We list below the ionisation energy, band gap and electron affinity of 8 films that contain carbon. None of these numbers is measured: all come from PBEsol calculations run in SIESTA. Before these calculations, the structures were relaxed with a different method, PBE.

| crystal | crystal structure | film | ionisation energy (eV) | band gap (eV) | electron affinity (eV) |
|---|---|---|---|---|---|
| SiSnC2(11-20) | P3m1 | 8.4 Å | 4.8 | 0.27 | 4.5 |
| Si6GeC(11-20) | P3m1 | 7.4 Å | 4.9 | 0.51 | 4.4 |
| Ge3C(11-20) | P6_3mc | 3.7 Å | 4.1 | 0.17 | 4.0 |
| NbGaC2(10-10) | P6_3mc | 14.9 Å | 3.4 | 0.28 | 3.1 |
| Al4C3(10-11) | R-3m | 11.5 Å | 4.2 | 1.41 | 2.8 |
| SiC(10-10) | P6_3mc | 5.4 Å, H-capped | 5.1 | 3.08 | 2.0 |
| Ca4TeCI2(010) | C2/m | 10.4 Å | 2.5 | 0.72 | 1.8 |
| Li2CO3(001) | C2/c | 5.8 Å | 6.1 | 5.21 | 0.9 |

The band gap ranges from 0.17 eV for Ge3C(11-20) up to 5.21 eV for Li2CO3(001). Crystals with a larger band gap mostly have a smaller electron affinity. One exception: SiSnC2(11-20) has a larger band gap than Ge3C(11-20) (0.27 eV against 0.17 eV), while its electron affinity is larger (4.5 eV against 4.0 eV).